## Calculated maximum gap near the Fermi level, change in volume per atom and distance to the site's neighbours of point defects in crystals that contain gallium

This table collects the calculated maximum gap near the Fermi level, change in volume per atom and distance to the site's neighbours of 16 point defects in crystals that contain gallium. GPAW serves for all calculations, which use LDA.

| crystal | crystal structure | defect | max. gap near the Fermi level (eV) | change in volume (%) | mean distance to neighbours (Å) |
|---|---|---|---|---|---|
| GaAlSb2 | P-4m2 | In-doped, cell of 32 atoms | 0.42 | 1.11 | 2.7577 |
| AlGa2Sb3 | C222_1 | 25% Mg | 0.42 | 2.28 | 2.7297 |
| AlGa5As5P | P3m1 | 20% Te | 0.28 | 5.55 | 2.6720 |
| AlGaSbAs | P3m1 | Te-doped, −2% biaxial strain in the (0001) plane, cell of 36 atoms | 0.40 | 0.66 | 2.6471 |
| GaP | I-4m2 | 12.5% Sn, +2.4% biaxial strain in the (001) plane | 0.63 | 1.13 | 2.5155 |
| Ga2AsP | P-4m2 | 5% Hg | 0.87 | 0.71 | 2.5107 |
| AlGa2InAs4 | Cm | Ge-doped, cell of 32 atoms | 0.30 | 1.02 | 2.4711 |
| Ga4As3P | P-43m | S-doped, cell of 32 atoms | 0.56 | 1.02 | 2.4547 |
| AgGaS2 | I-42d | 25% In | 0.65 | 2.89 | 2.4392 |
| Al4GaAs5 | Imm2 | 10% Ge | 0.89 | 0.42 | 2.4314 |
| GaAlAs2 | P-4m2 | Ge-doped, cell of 32 atoms | 0.85 | 0.24 | 2.4147 |
| Al2Ga2As3P | Pm | 8.33% Si | 0.67 | -0.06 | 2.3894 |
| GaAlP2 | Cm | 25% Zn | 1.31 | -0.91 | 2.3161 |
| Ga3AlN4 | P-43m | Mg-doped, cell of 32 atoms | 2.36 | 1.32 | 2.0222 |
| Al3GaP4 | Cc | 6.25% C | 1.27 | -3.08 | 2.0180 |
| GaN | zinc blende | C-doped, cell of 32 atoms | 1.72 | 0.66 | 1.9620 |

The table spans distance to the site's neighbours values between 1.9620 Å, for C-doped GaN, and 2.7577 Å, for In-doped GaAlSb2. A larger maximum gap near the Fermi level mostly goes with a smaller distance to the site's neighbours in this set. One exception is Ga2AsP with 5% Hg: its maximum gap near the Fermi level is larger than that of AgGaS2 with 25% In (0.87 eV against 0.65 eV), yet its distance to the site's neighbours is larger (2.5107 Å against 2.4392 Å).